All the values in the table below come from calculations, not measurements: r2SCAN in the unnamed plane-wave code was used to work out the volume per atom and refractive index of 6 crystals that contain tin. Bear in mind that these calculations cannot show whether every one of these crystals can be made. Some of them exist only on paper.

| crystal | structure | volume per atom (Å³) | long-wavelength refractive index |
|---|---|---|---|
| Ge2SnN4 | P2_1/m | 13.709 | 2.28 |
| BaZr2SnO6 | Pmm2 | 14.763 | 2.21 |
| TiSnO4 | I-4m2 | 12.614 | 2.20 |
| Li2CdSnS4 | Pmn2_1 | 22.833 | 2.14 |
| Mg2SiSnN4 | P2_1 | 12.118 | 2.19 |
| HfSn3O8 | P-42m | 11.323 | 2.16 |

Sorting the table by refractive index does not put the volume per atom into any recognisable order. The largest volume per atom in this table is that of Li2CdSnS4, 22.833 Å³, while the smallest is that of HfSn3O8, 11.323 Å³.